Here are 12 crystals of two elements. The columns show volume per atom and maximum zone-centre phonon frequency without LO shift. These are calculated values. The method is PW91, and the program is GPAW 26.7.0.

| crystal | structure | volume per atom (Å³) | max. phonon at Γ, no LO shift (cm⁻¹) |
|---|---|---|---|
| BN | wurtzite | 5.948 | 1115.8 |
| MgF2 | fluorite | 10.334 | 386.8 |
| CaF2 | fluorite | 13.862 | 306.6 |
| BAs | wurtzite | 13.924 | 685.2 |
| AlPt | CsCl type | 14.810 | 204.2 |
| HgF2 | fluorite | 14.904 | 231.1 |
| InN | wurtzite | 15.943 | 541.0 |
| CdO | zinc blende | 16.755 | 316.2 |
| Ag3Pt | Cu3Au type | 17.089 | 169.4 |
| GaSb | wurtzite | 29.855 | 212.8 |
| CdTe | wurtzite | 35.800 | 135.7 |
| CsK3 | Fm-3m | 81.403 | 63.2 |

The top value of the maximum zone-centre phonon frequency without LO shift belongs to BN: 1115.8 cm⁻¹. The bottom value belongs to CsK3: 63.2 cm⁻¹. The volume per atom and the maximum zone-centre phonon frequency without LO shift tend to move in opposite directions. A larger volume per atom usually comes with a lower maximum zone-centre phonon frequency without LO shift. InN and CaF2 break this trend. InN has the larger volume per atom of the two, 15.943 Å³ against 13.862 Å³. Yet its maximum zone-centre phonon frequency without LO shift is higher: 541.0 cm⁻¹ against 306.6 cm⁻¹.